# Computed mean nearest-neighbour distance, density and minimum direct gap of crystals that contain barium

Here 13 crystals that contain barium are listed with mean nearest-neighbour distance, density and minimum direct gap. These values were calculated in SIESTA 5.4.2 with PBEsol. Unlike the other columns, the mean atomic mass follows directly from the formula.

| crystal | mean nearest-neighbour distance (Å) | density (g/cm³) | mean atomic mass (u) | minimum direct gap (eV) |
|---|---|---|---|---|
| Ba2PBr (R-3m) | 3.230 | 4.448 | 96 | 1.4 |
| BaLiAs (P-6m2) | 2.877 | 4.607 | 73 | 0.6 |
| BaMg2O3 (Immm) | 2.164 | 4.859 | 39 | 3.2 |
| KBa4Sb3O (I4/mcm) | 2.851 | 5.069 | 108 | 1.1 |
| BaCd2P2 (P-3m1) | 2.761 | 5.673 | 85 | 0.9 |
| BaSrTi2O6 (Fm-3m) | 2.131 | 5.675 | 42 | 1.8 |
| BaO2 (I4/mmm) | 1.877 | 5.772 | 56 | 2.1 |
| Ba2TiO4 (I4/mmm) | 2.199 | 6.081 | 55 | 2.0 |
| BaCu2O2 (I4_1/amd) | 1.989 | 6.120 | 59 | 1.4 |
| BaZrGa2O6 (R32) | 2.038 | 6.561 | 46 | 2.5 |
| Ba2HfTiO6 (Fm-3m) | 2.172 | 7.371 | 60 | 2.4 |
| BaSrHf2O6 (P4/mmm) | 2.226 | 8.011 | 68 | 3.8 |
| BaSrHf2O6 (Imm2) | 2.185 | 8.071 | 68 | 3.8 |

The density ranges from 4.448 g/cm³ for Ba2PBr to 8.071 g/cm³ for BaSrHf2O6 (Imm2). A larger minimum direct gap mostly goes with a higher density. This is a tendency, not a strict rule. Compare BaMg2O3 with BaCu2O2. The minimum direct gap of BaMg2O3 is larger: 3.2 eV against 1.4 eV. The density of BaMg2O3 is lower: 4.859 g/cm³ against 6.120 g/cm³.